# Computed mean nearest-neighbour distance and band gap for a set of crystals of space group C2

In what follows, 10 crystals of space group C2 are compared by their mean nearest-neighbour distance and band gap, all calculated with PBEsol in VASP 6.6.1.

\begin{tabular}{lrr}
\hline
crystal & mean nearest-neighbour distance (Å) & band gap (eV) \\
\hline
BaCa3Pd2O6 & 2.11 & 0.54 \\
Pb2TeS & 3.00 & 0.26 \\
Hg6TeSe3S2 & 2.60 & 0.00 \\
Al2In2SbAs3 & 2.53 & 0.46 \\
Al2Ag2Se3S & 2.37 & 1.29 \\
AlAgTeS & 2.44 & 0.94 \\
YSc2In3N6 & 2.27 & 1.62 \\
ZnCdCu4Ge2Te8 & 2.57 & 0.00 \\
Zn6Te5S & 2.50 & 1.14 \\
ZnCdHg4Te6 & 2.71 & 0.40 \\
\hline
\end{tabular}

At the top of the range in mean nearest-neighbour distance stands Pb2TeS with 3.00 Å, while BaCa3Pd2O6, with 2.11 Å, sits at the bottom. Crystals with a larger band gap mostly have a smaller mean nearest-neighbour distance. Against this tendency, Al2Ag2Se3S has a larger band gap than BaCa3Pd2O6 (1.29 eV against 0.54 eV) but a larger mean nearest-neighbour distance (2.37 Å against 2.11 Å).

Band gaps calculated with PBEsol are usually smaller than measured ones.